## Gap between filled and empty levels and maximum atomic spin moment of point defects in crystals that contain molybdenum

I calculated gap between filled and empty levels and maximum atomic spin moment for 12 point defects in crystals that contain molybdenum with PBE, using Quantum ESPRESSO. The results are collected in the table below.

| crystal | crystal structure | defect | gap between filled and empty levels (eV) | max. spin moment of an atom (μB) |
|---|---|---|---|---|
| Ca2WMoO8 | C2 | 12.5% N | 0.655 | 0.498 |
| CaMoO4 | I4_1/a | 6.25% N | 0.542 | 0.497 |
| MoS2 | – | Mo-on-S antisite, sheet, cell of 36 atoms | 0.286 | 1.526 |
| CsInWMoO8 | P3m1 | Cs interstitial, cell of 37 atoms | 0.200 | 0.111 |
| FeAgMo2O8 | P2 | O vacancy (site 1 of 4), cell of 23 atoms | 0.132 | 3.378 |
| CdMoSnO6 | P312 | H interstitial, cell of 28 atoms | 0.111 | 0.175 |
| MoSeS | – | V-doped, sheet, cell of 36 atoms | 0.054 | 0.331 |
| MoSe2 | – | 25% Fe, sheet | 0.039 | 2.086 |
| WMoO6 | P4mm | 4.17% N | 0.000 | 0.411 |
| W3MoO12 | P4 | 4.17% N | 0.000 | 0.430 |
| Ba2Sr2RuMoO8 | Amm2 | Ba vacancy (site 1 of 2), cell of 27 atoms | 0.000 | 0.659 |
| Ba2NiMoO6 | Fm-3m | O vacancy, cell of 29 atoms | 0.000 | 1.406 |

The maximum atomic spin moment and the gap between filled and empty levels do not appear to be related in any clear way here.